Here we have 16 point defects in crystals that contain calcium, and for each one the change in volume per atom and distance to the site's neighbours were calculated with PBEsol, using VASP.

```
crystal      crystal structure                                                                defect  change in volume (%)  mean distance to neighbours (Å)
CaCuP                 P6_3/mmc                                            Mg-doped, cell of 24 atoms                   2.7                            2.414
CaAgPO4                   Cmcm                                            Hg-doped, cell of 28 atoms                   2.0                            2.565
Ca2SnPCl3               P4/mmm                                            Se-doped, cell of 28 atoms                   1.9                            2.962
CaLi2ZrAs4                P4mm                                                                25% Mg                   1.9                            2.662
Ca2AuN                    Cmcm                                             C-doped, cell of 32 atoms                   1.0                            2.517
CaIn2Si2                  P4mm                                                                25% La                   0.9                            3.250
Ca3P2O8                   R-3m                                                              12.5% Si                   0.7                            1.632
CaFeSi2O6                 C2/c                                                               8.33% N                   0.2                            1.661
CaMg5Te6                    Cm                                                                10% Ga                   0.0                            2.820
CaHgSO                  P6_3mc  Sc-doped, +1.6% biaxial strain in the (0001) plane, cell of 32 atoms                  -0.3                            2.038
Rb2Ca2SbAs                P4mm                       25% Ba, +1.5% biaxial strain in the (001) plane                  -0.4                            4.019
SrCaMg4                 P6_3mc                                                              4.17% Cd                  -0.9                            3.061
Ca3MnO4                   C2/m                     8.33% Sc, +0.5% biaxial strain in the (010) plane                  -1.0                            2.193
Ca4In4SbAs3                R3m                                             P-doped, cell of 48 atoms                  -1.2                            2.934
Ca2AuAs                   Immm                         25% Na, −3% biaxial strain in the (110) plane                  -1.6                            3.239
CaB6                     Pm-3m                                                               8.33% C                  -3.3                            1.659
```

Mg-doped CaCuP comes out with the largest change in volume per atom in the table, 2.7 %, while CaB6 with 8.33% C has the smallest, -3.3 %. In this table the change in volume per atom and the distance to the site's neighbours don't show any clear relation to each other. The mean change in volume per atom is 1.8 % for the 4 crystals that contain phosphorus and -0.4 % for all the rest.